## Calculated band gaps of crystals of space group Imma that contain oxygen

For 11 crystals of space group Imma that contain oxygen we computed the band gaps at the PBEsol level in CP2K 2026.2. The results are given in the following table. Before these calculations, all structures were relaxed with r2SCAN. The mean atomic mass in the table comes straight from the formula, not from the calculations.

```
crystal    band gap (eV)  mean atomic mass (u)
LuAlO3              4.43                  50.0
YAlO3               4.32                  32.8
LaAlO3              3.50                  42.8
ScAlO3              3.45                  24.0
LiTaTeO6            2.34                  45.7
BaHfSn2O7           2.32                  60.5
LiPTeO6             1.81                  29.1
AlBiO3              1.25                  56.8
BaTi2SnO7           1.13                  42.2
LiBiTeO6            0.31                  48.8
SrRuO3              0.00                  47.3
```

Looking at the band gap, LuAlO3 comes out on top with 4.43 eV, and SrRuO3 comes last with 0.00 eV. The band gap does not follow the mean atomic mass in any obvious way here. Going down the group in the series ScAlO3 3.45 eV, YAlO3 4.32 eV, LaAlO3 3.50 eV, the band gap does not change in one direction throughout. On average, the band gap is 3.39 eV for the 5 crystals that contain aluminium and 1.32 eV for all others. A good pair to compare is LaAlO3 and BaTi2SnO7. Their mean atomic masses are close, at 42.8 u and 42.2 u, while their band gaps are well apart, at 3.50 eV and 1.13 eV. Not every crystal here is known to be makeable. Calculations like these cannot show that, and some exist only on paper.